### Calculated values of mean nearest-neighbour distance and Young's modulus for crystals that contain indium

I computed the mean nearest-neighbour distance and Young's modulus of 18 crystals that contain indium at the PET-MAD-S 1.6+D3(BJ) level with UPET, and the table below summarizes the values.

| crystal | structure | mean nearest-neighbour distance (Å) | Young's modulus (GPa) |
|---|---|---|---|
| In4SbAs3 | Amm2 | 2.6513 | 58 |
| InS | Pnnm | 2.5174 | 54 |
| Ga2In2Se3S | P3m1 | 2.5278 | 47 |
| In8Te2Se5S | P3m1 | 2.6792 | 37 |
| In2TeSe | R3m | 2.7423 | 37 |
| In3CuP2Te2 | P-4m2 | 2.5553 | 64 |
| Al2In2SbP3 | Amm2 | 2.4583 | 82 |
| Al2Ga3InN6 | P1 | 1.9173 | 268 |
| Al2In2BAs5 | Cm | 2.3390 | 100 |
| YScInN3 | Pmmm | 2.3091 | 285 |
| Al3GaInAs5 | Pm | 2.4559 | 92 |
| Ga2InSb3 | Cm | 2.6690 | 67 |
| Ga3In3Sb2P4 | Cm | 2.4481 | 85 |
| InSe | P-6m2 | 2.6430 | 39 |
| Al2InAsP2 | P3m1 | 2.3946 | 97 |
| YSc5InN7 | Cm | 2.2282 | 340 |
| Ga3InSb4 | P3m1 | 2.6625 | 68 |
| In6As5P | P3m1 | 2.6069 | 69 |

Although their mean nearest-neighbour distances are almost equal, at 2.3390 Å for Al2In2BAs5 and 2.3091 Å for YScInN3, the Young's modulus differs clearly: 100 GPa against 285 GPa. There is a general tendency for the Young's modulus to be lower when the mean nearest-neighbour distance is larger.

For Ga3InSb4 and Ga2In2Se3S, the trend is reversed: Ga3InSb4 has the larger mean nearest-neighbour distance of the two (2.6625 Å and 2.5278 Å), but the Young's modulus of Ga3InSb4 (68 GPa) is higher than that of Ga2In2Se3S (47 GPa). The comparison of Ga2InSb3 with InS gives another exception. The mean nearest-neighbour distance of Ga2InSb3, 2.6690 Å, is larger than the 2.5174 Å of InS, whereas the Young's modulus of Ga2InSb3, 67 GPa, is higher than the 54 GPa of InS. The 3 crystals that contain nitrogen have a mean Young's modulus of 298 GPa, compared with 66 GPa for the others.